Crystals that contain niobium: formation energy and elastic constant C11

Below are 9 crystals that contain niobium. The formation energy and elastic constant C11 shown for them are MACE-MPA-0 results from MACE.

| crystal | structure | formation energy (eV/atom) | C11 (GPa) |
|---|---|---|---|
| HfNbC2 | P-3m1 | −0.33 | 373.36 |
| ZrTaNbRu3 | P4mm | −0.38 | 262.21 |
| NbV3C4 | P4/mmm | −0.41 | 550.38 |
| TaNbN | P31m | −0.89 | 426.10 |
| NbV4N5 | R-3m | −1.02 | 395.09 |
| Ti3Nb3C2N4 | P3m1 | −1.17 | 461.09 |
| NbO | Pm-3m | −2.08 | 457.37 |
| YNbSi2O8 | I-4m2 | −3.00 | 316.77 |
| Zr2HfNb2O10 | R-3m | −3.09 | 377.39 |

HfNbC2 has the highest formation energy here, −0.33 eV/atom. Zr2HfNb2O10 has the lowest, −3.09 eV/atom. For these crystals, the elastic constant C11 and the formation energy show no clear link. The elastic constant C11 of HfNbC2 is 373.36 GPa. That of Zr2HfNb2O10 is 377.39 GPa, nearly the same. But their formation energy values, −0.33 eV/atom and −3.09 eV/atom, are clearly apart.